Here you will find 13 gallium-doped crystals that contain germanium, each with its substitution energy, distance to the site's neighbours and change in volume per atom. None of these values are measured. They come from PET-OMAD-S calculations run in UPET.

| crystal | crystal structure | defect | substitution energy (eV) | mean distance to neighbours (Å) | change in volume (%) |
|---|---|---|---|---|---|
| Ge4SnC | P3m1 | Ga-doped, cell of 24 atoms | -0.7 | 2.399 | -2.9 |
| Si4Ge3Sn | R3m | Ga-doped, cell of 32 atoms | -0.3 | 2.379 | -1.6 |
| Cd3GeS4 | R3m | Ga-doped, cell of 32 atoms | -0.2 | 2.492 | -0.7 |
| CoGe | P2_13 | Ga-doped, cell of 32 atoms | -0.1 | 2.630 | 0.0 |
| Si3Ge4Sn | I2_12_12_1 | Ga-doped, cell of 32 atoms | -0.1 | 2.419 | 0.4 |
| SiGe5 | R3 | Ga-doped, cell of 24 atoms | 0.0 | 2.431 | 0.6 |
| SiGe9 | R3m | Ga-doped, cell of 30 atoms | 0.0 | 2.422 | -0.1 |
| Si5Ge3 | Pm | Ga-doped, cell of 32 atoms | 0.1 | 2.393 | 0.4 |
| CaAl2Ge2 | P-3m1 | Ga-doped, cell of 30 atoms | 0.2 | 2.559 | 0.0 |
| SiGe | R3m | Ga-doped, cell of 30 atoms | 0.2 | 2.399 | 0.5 |
| ZnCu2GeS4 | I-4 | Ga-doped, cell of 32 atoms | 0.6 | 2.309 | 0.4 |
| Pt4SiGe | C2/m | Ga-doped, cell of 24 atoms | 0.7 | 2.530 | 0.6 |
| Si8GeC7 | Pm | Ga-doped, cell of 32 atoms | 0.8 | 2.050 | 1.0 |

Across the table, a larger change in volume per atom tends to go with a higher substitution energy. Ga-doped SiGe5 and Ga-doped ZnCu2GeS4 are an example where the tendency fails: the change in volume per atom of Ga-doped SiGe5 is larger (0.6 % against 0.4 %), and still its substitution energy, 0.0 eV, is lower than the 0.6 eV found for Ga-doped ZnCu2GeS4.

Ga-doped Si3Ge4Sn and Ga-doped CaAl2Ge2 also go against the tendency. The change in volume per atom of Ga-doped Si3Ge4Sn is 0.4 % and that of Ga-doped CaAl2Ge2 is 0.0 %, while their substitution energies are -0.1 eV and 0.2 eV, so the substitution energy of Ga-doped Si3Ge4Sn is lower. Ga-doped Si8GeC7 has the highest substitution energy in the table, at 0.8 eV. The lowest substitution energy belongs to Ga-doped Ge4SnC, at -0.7 eV.

Each defect is neutral. Its energy is for atoms taken from or returned to the pure elements.